Crystals of space group P4/nmm: formation energy, volume per atom and Debye temperature

Here we look at 14 crystals of space group P4/nmm. For each one, the formation energy, volume per atom and Debye temperature were calculated with PET-OMat-S, using UPET.

| crystal | formation energy (eV/atom) | volume per atom (Å³) | elastic Debye temperature (K) |
|---|---|---|---|
| InFe2Co4Ge | -0.0568 | 12.56 | 378.60 |
| PtW | -0.2011 | 15.79 | 276.09 |
| TiVCo4Sn2 | -0.2357 | 13.85 | 424.79 |
| MnInNiCu | -0.0231 | 14.27 | 267.32 |
| NbMo | -0.0686 | 16.95 | 335.76 |
| HfSiS | -1.1491 | 16.72 | 442.53 |
| ThBi2 | -0.4968 | 32.55 | 154.77 |
| LaZn2AlAs | -0.4659 | 20.74 | 236.64 |
| ThSb2 | -0.7730 | 29.87 | 193.11 |
| GaIrRe6 | 0.0728 | 15.06 | 299.47 |
| LiBeP | -0.6048 | 13.00 | 667.35 |
| ThAs2 | -1.0376 | 24.27 | 237.37 |
| ThInTe | -0.8059 | 30.07 | 196.45 |
| CoRu | 0.1622 | 12.39 | 494.99 |

In most cases, a crystal whose Debye temperature is higher has a smaller volume per atom. Compared with MnInNiCu, NbMo has the higher Debye temperature (335.76 K against 267.32 K), yet its volume per atom of 16.95 Å³ is larger than the 14.27 Å³ of MnInNiCu. We see this again for HfSiS and InFe2Co4Ge. Here HfSiS has the higher Debye temperature, 442.53 K compared with 378.60 K for InFe2Co4Ge. Even so, its volume per atom is larger, at 16.72 Å³ as opposed to 12.56 Å³. The series ThAs2 237.37 K, ThSb2 193.11 K, ThBi2 154.77 K changes just one element, going down a group of the periodic table. At each step, the Debye temperature decreases. The highest Debye temperature in this table is that of LiBeP, 667.35 K, while the lowest is that of ThBi2, 154.77 K.